Below are 12 crystals of two elements. Their density of states near the Fermi level and basal-plane phonon-limited resistivity at 300 K come from PBEsol calculations carried out in the unnamed code.

| crystal | DOS within 0.2 eV of the Fermi level (states/eV per atom) | basal-plane phonon-limited resistivity at 300 K (μΩ cm) |
|---|---|---|
| TaSi2 (I4/mmm) | 0.3 | 9 |
| Al6Ag (R-3) | 0.4 | 7 |
| Al3Os2 (I4/mmm) | 0.4 | 11 |
| RhW (P4/mmm) | 0.5 | 7 |
| AlRu (P3m1) | 0.6 | 28 |
| Ni3C (P6_322) | 0.6 | 18 |
| AlRh (NiAs type) | 0.7 | 11 |
| AgPt (I4_1/amd) | 0.7 | 12 |
| Ti6O (P-31m) | 0.8 | 96 |
| TiAg (P-3m1) | 0.9 | 82 |
| Ta2V (I4/mmm) | 1.5 | 20 |
| Nb7V (I4/mmm) | 1.5 | 25 |

A higher basal-plane phonon-limited resistivity at 300 K tends to go with a higher density of states near the Fermi level in this table. For Ti6O and Ta2V, the basal-plane phonon-limited resistivity at 300 K is 96 μΩ cm and 20 μΩ cm, and the density of states near the Fermi level is 0.8 states/eV per atom and 1.5 states/eV per atom. Here the crystal with the higher basal-plane phonon-limited resistivity at 300 K has the lower density of states near the Fermi level, against the tendency.